**Computed Fermi velocity, band gap and maximum zone-centre phonon frequency without LO shift of crystals of space group R-3m**

Recorded below are the Fermi velocity, band gap and maximum zone-centre phonon frequency without LO shift of 10 crystals of space group R-3m. Every value was calculated with PBE using GPAW 26.7.0.

| crystal | mean Fermi velocity (×10⁵ m/s) | band gap (eV) | max. phonon at Γ, no LO shift (cm⁻¹) |
|---|---|---|---|
| Zr2Si | 2.8 | 0.00 | 370.2 |
| Hf2Si | 3.1 | 0.00 | 381.4 |
| SrSi2 | 4.3 | 0.00 | 392.1 |
| NbMn | 4.5 | 0.00 | 233.2 |
| CaZrBi2 | 5.5 | 0.00 | 173.9 |
| Zr2BC | 5.5 | 0.00 | 602.5 |
| HgSnSe2 | 6.1 | 0.00 | 125.6 |
| ZrTaB2 | 6.8 | 0.00 | 617.4 |
| ZnAl | 14.4 | 0.00 | 267.5 |
| As | 15.7 | 0.00 | 244.0 |

The Fermi velocity and the maximum zone-centre phonon frequency without LO shift show no evident connection here.

It is common for PBE to give band gaps below the measured values.